Density, volume per atom and Fermi velocity of crystals that contain niobium

The following table covers 6 crystals that contain niobium and gives their density, volume per atom and Fermi velocity as calculated with PBE+SOC in VASP.

| crystal | structure | density (g/cm³) | volume per atom (Å³) | mean Fermi velocity (×10⁵ m/s) |
|---|---|---|---|---|
| NbC | WC type | 7.5 | 11.622 | 3.568 |
| NbRh3 | Cu3Au type | 11.3 | 14.781 | 4.981 |
| NbRu | Cmmm | 10.0 | 16.099 | 4.444 |
| NbRu | R-3m | 10.0 | 16.138 | 3.999 |
| NbW2 | I4/mmm | 15.3 | 16.653 | 7.672 |
| TaNbW2 | F-43m | 15.7 | 16.935 | 6.636 |

The density and the Fermi velocity mostly increase together across the table. One exception is TaNbW2 compared with NbW2. Its density is higher (15.7 g/cm³ against 15.3 g/cm³), while its Fermi velocity is lower (6.636 ×10⁵ m/s against 7.672 ×10⁵ m/s). NbW2 tops the table in Fermi velocity with 7.672 ×10⁵ m/s. NbC sits at the bottom with 3.568 ×10⁵ m/s.